### Table of elastic constant C13, Debye temperature, Young's modulus and formation energy for crystals that contain selenium

For 10 crystals that contain selenium, the elastic constant C13, Debye temperature, Young's modulus and formation energy were calculated with r2SCAN in the unnamed plane-wave code and collected in the table below.

| crystal | C13 (GPa) | elastic Debye temperature (K) | Young's modulus (GPa) | formation energy (eV/atom) |
|---|---|---|---|---|
| In2AgBiSe2 (I-4m2) | 37.9 | 159.4 | 38 | −0.324 |
| MgGaInSe4 (R3m) | 21.6 | 216.1 | 46 | −0.827 |
| ZnCd5SeS5 (P31m) | 43.8 | 225.8 | 51 | −0.832 |
| Zn2Cd2SeS3 (P3m1) | 43.1 | 255.2 | 60 | −0.833 |
| InCuSe2 (I-42d) | 52.0 | 232.4 | 62 | −0.558 |
| Zn3Te2Se (P3m1) | 30.4 | 243.0 | 68 | −0.633 |
| Cu2HgSiSe4 (I-42m) | 56.0 | 240.7 | 68 | −0.354 |
| PtSe (P4_2/mmc) | 106.6 | 187.4 | 71 | −0.378 |
| ZnAlPSe (R3m) | 41.2 | 385.8 | 104 | −0.789 |
| ZnAlSeN (R3m) | 58.4 | 453.9 | 148 | −0.714 |

At the two ends of the range of Debye temperature stood ZnAlSeN with 453.9 K and In2AgBiSe2 with 159.4 K. In most pairs of crystals, the one with the higher Young's modulus also had the higher Debye temperature.

PtSe and Zn2Cd2SeS3 did not fit this. The Young's modulus of PtSe was higher (71 GPa against 60 GPa), but its Debye temperature, 187.4 K, was lower than the 255.2 K of Zn2Cd2SeS3. Of the crystals in the table, 5 contain zinc. Their mean Debye temperature was 312.7 K, against 207.2 K for the others.